# Crystals of space group P-3m1 and their calculated minimum optical phonon frequency, maximum zone-centre phonon frequency without LO shift and formation energy

Calculated values of the minimum optical phonon frequency, maximum zone-centre phonon frequency without LO shift and formation energy for 8 crystals of space group P-3m1 are summarized below. The calculations used rVV10 as implemented in the unnamed code.

```json
[
  {"crystal": "YBr", "min. optical phonon at Γ (cm⁻¹)": 32.38, "max. phonon at Γ, no LO shift (cm⁻¹)": 220, "formation energy (eV/atom)": -1.379},
  {"crystal": "Al2Cd2Se5", "min. optical phonon at Γ (cm⁻¹)": 33.17, "max. phonon at Γ, no LO shift (cm⁻¹)": 434, "formation energy (eV/atom)": -0.659},
  {"crystal": "Ga2CuS4", "min. optical phonon at Γ (cm⁻¹)": 33.97, "max. phonon at Γ, no LO shift (cm⁻¹)": 408, "formation energy (eV/atom)": -0.604},
  {"crystal": "ZrSnSe4", "min. optical phonon at Γ (cm⁻¹)": 22.42, "max. phonon at Γ, no LO shift (cm⁻¹)": 240, "formation energy (eV/atom)": -0.804},
  {"crystal": "InHgB2C2", "min. optical phonon at Γ (cm⁻¹)": -88.78, "max. phonon at Γ, no LO shift (cm⁻¹)": 763, "formation energy (eV/atom)": 0.397},
  {"crystal": "GeBi2Sb2Te7", "min. optical phonon at Γ (cm⁻¹)": -25.93, "max. phonon at Γ, no LO shift (cm⁻¹)": 154, "formation energy (eV/atom)": -0.161},
  {"crystal": "Zr2Te3Se", "min. optical phonon at Γ (cm⁻¹)": 49.60, "max. phonon at Γ, no LO shift (cm⁻¹)": 219, "formation energy (eV/atom)": -0.951},
  {"crystal": "Ga4GeTe7", "min. optical phonon at Γ (cm⁻¹)": -56.36, "max. phonon at Γ, no LO shift (cm⁻¹)": 162, "formation energy (eV/atom)": -0.139}
]
```

- The values of the formation energy span a range between YBr, at -1.379 eV/atom, and InHgB2C2, at 0.397 eV/atom.
- The minimum optical phonon frequency and the formation energy broadly move in opposite directions: a higher minimum optical phonon frequency usually goes with a lower formation energy.
- An example that departs from the trend is Ga2CuS4. Its minimum optical phonon frequency of 33.97 cm⁻¹ lies above the 32.38 cm⁻¹ of YBr, yet its formation energy is higher: -0.604 eV/atom against -1.379 eV/atom.

In the phonon table, a negative frequency denotes an imaginary mode, which indicates that the structure is not stable in this form.